# A table of density, density of states near the Fermi level, lattice parameter a and Fermi velocity for crystals of space group I4/mmm

The table below lists the density, density of states near the Fermi level, lattice parameter a and Fermi velocity of 6 crystals of space group I4/mmm. All values were calculated with rMS-RPBEl in VASP.

```
crystal  density (g/cm³)  DOS within 0.2 eV of the Fermi level (states/eV per atom)  a (Å)  mean Fermi velocity (×10⁵ m/s)
TiSi2               4.04                                                      0.706  3.184                           4.738
NbSi2               5.63                                                      0.299  3.268                           7.033
PtRh3              14.95                                                      1.380  3.823                           4.257
Pt3W               21.31                                                      0.680  3.874                           4.278
Pt2Si              15.11                                                      0.248  3.930                          10.441
Ag3Pt              13.04                                                      0.300  4.074                           8.948
```

Broadly speaking, the Fermi velocity decreases as the density of states near the Fermi level increases in this set, so that a higher density of states near the Fermi level generally means a lower Fermi velocity. The trend does not hold for TiSi2 and Pt3W. Although the density of states near the Fermi level of TiSi2 is higher (0.706 states/eV per atom compared with 0.680 states/eV per atom), its Fermi velocity of 4.738 ×10⁵ m/s is higher than the 4.278 ×10⁵ m/s of Pt3W. Of the crystals in the table, 3 contain silicon. Their mean density of states near the Fermi level is 0.418 states/eV per atom, whereas the remaining crystals have a mean of 0.787 states/eV per atom.